Here we give the minimum direct gap, surface energy and mean nearest-neighbour distance of 8 films with (11-20) faces. The values come from PBEsol+D3(BJ) calculations in SIESTA.

| crystal | crystal structure | film | minimum direct gap (eV) | surface energy (J/m²) | mean nearest-neighbour distance (Å) |
|---|---|---|---|---|---|
| RbLaF4(11-20) | R-3m | 8.3 Å | 6.19 | 0.65 | 2.380 |
| AlInP2(11-20) | R3m | 4.0 Å | 2.08 | 0.92 | 2.370 |
| KBiS2(11-20) | R-3m | 8.3 Å | 2.00 | 0.71 | 2.737 |
| Zn3Cd2S5(11-20) | R3m | 3.9 Å | 2.88 | 0.65 | 2.309 |
| Cd2HgS3(11-20) | P3m1 | 4.1 Å | 2.02 | 0.59 | 2.455 |
| ZnCdSe2(11-20) | R3m | 6.2 Å | 1.85 | 0.68 | 2.471 |
| MgZnO2(11-20) | P3m1 | 4.9 Å | 2.36 | 1.78 | 1.918 |
| Sr2IN(11-20) | R-3m | 4.0 Å | 1.57 | 0.70 | 2.619 |

The table shows a trend. When the mean nearest-neighbour distance is larger, the minimum direct gap is mostly smaller. Compare RbLaF4(11-20) and MgZnO2(11-20): mean nearest-neighbour distance 2.380 Å and 1.918 Å, minimum direct gap 6.19 eV and 2.36 eV. Here the crystal with the larger mean nearest-neighbour distance has the larger minimum direct gap, against the trend. The minimum direct gap is largest for RbLaF4(11-20) (6.19 eV) and smallest for Sr2IN(11-20) (1.57 eV).